### Computed density, Young's modulus and elastic constant C12 for crystals of four elements

What the table holds is the density, Young's modulus and elastic constant C12 of 20 crystals of four elements, and every value comes from a PBEsol calculation run in the unnamed plane-wave code.

```
crystal      structure  density (g/cm³)  Young's modulus (GPa)  C12 (GPa)
ZrTaNb2N4         P3m1             10.0                    499      199.2
Al2GaB3P6         P3m1              3.0                    177       49.6
TiNi4SiO8        F-43m              5.4                    185      158.6
Ti2VCN2           P3m1              5.6                    508      151.8
YBi2ClO4        P4/mmm              7.7                    102       96.1
ZnAlGaSe4          I-4              4.8                     64       29.3
Al5AsP3N           R3m              2.8                     98       75.1
Zn3HgSeS3          R3m              5.6                     71       54.0
CoNi2W2Si4        P3m1              8.8                    202      164.9
Mg4Zn3CdTe8        R3m              4.7                     41       30.1
NbMo2CN2         P-6m2              8.8                    600      190.0
Ag2HgGeSe4       I-42m              6.5                     40       50.1
Ga6AsPN4          P3m1              5.6                    168       72.8
Al2In4As5P        P3m1              4.9                     78       45.1
ZnCd4Te3Se2        R3m              5.8                     43       34.7
Y2AgAuO4         P-6m2              7.0                     82       65.7
Ti3SnPb2O9       P-3m1              7.6                    247      126.3
K2TaBiO6         Fm-3m              6.9                    249       54.0
BeCdHgSe3         P3m1              6.4                     48       38.4
Al2CuAgS4          I-4              3.8                     76       69.9
```

If we look down the elastic constant C12 column, ZrTaNb2N4 has the highest elastic constant C12, 199.2 GPa, while ZnAlGaSe4 has the lowest elastic constant C12, 29.3 GPa. Broadly, crystals with a higher elastic constant C12 also have a higher Young's modulus, though not every pair follows this. One exception is YBi2ClO4 against K2TaBiO6: YBi2ClO4 has the higher elastic constant C12 (96.1 GPa against 54.0 GPa), yet its Young's modulus is lower, 102 GPa against 249 GPa. On average, the 3 crystals that contain titanium come to an elastic constant C12 of 145.6 GPa, while the remaining crystals average 77.6 GPa.